Calculated electron affinity, ionisation energy and surface energy for films that contain gallium

Below are the electron affinity, ionisation energy and surface energy of 17 films that contain gallium. The calculations used PBE as implemented in SIESTA.

```
crystal            crystal structure    film  electron affinity (eV)  ionisation energy (eV)  surface energy (J/m²)
Al5GaN6(10-10)                  P31m  14.1 Å                    2.84                   5.814                  2.390
Al3Ga2AsP4(11-20)                R3m   5.9 Å                    4.94                   5.364                  0.864
GaP(110)                 zinc blende   9.7 Å                    4.13                   5.174                  0.791
Ga3AsP2(010)                    Imm2  17.8 Å                    3.95                   4.953                  0.779
Al3GaAs3P(11-20)                 R3m  10.0 Å                    4.31                   5.157                  0.753
AlGa3InAs5(010)                   Cm   6.2 Å                    4.52                   4.992                  0.625
Ga4SbAs2P(010)                    Cm   6.2 Å                    4.59                   4.925                  0.578
Al3GaSb4(11-20)                  R3m   6.6 Å                    4.61                   4.685                  0.575
AlGa2SbAs2(100)                I-4m2   8.4 Å                    3.78                   4.670                  0.571
Al3GaSb2P2(11-20)                R3m   8.3 Å                    3.95                   4.903                  0.533
Ga3In2As5(100)                  Imm2   8.4 Å                    3.76                   4.847                  0.519
Ga2InSb3(010)                   Imm2  20.2 Å                    4.04                   4.350                  0.451
Ga2In3As2P3(010)                  Cm   4.1 Å                    3.41                   5.281                  0.443
GaInSb2(11-20)                   R3m   4.5 Å                    3.60                   4.726                  0.330
Ga2InBi3(100)                  I-4m2   9.3 Å                    3.77                   3.864                  0.309
GaInSbP(11-20)                  P3m1   4.3 Å                    3.62                   5.077                  0.233
GaInSe3(11-20)                   R3c  10.2 Å                    5.25                   5.801                  0.217
```

Of all entries, GaInSe3(11-20) has the largest electron affinity (5.25 eV) and Al5GaN6(10-10) the smallest electron affinity (2.84 eV). No clear trend links the electron affinity to the surface energy across these crystals.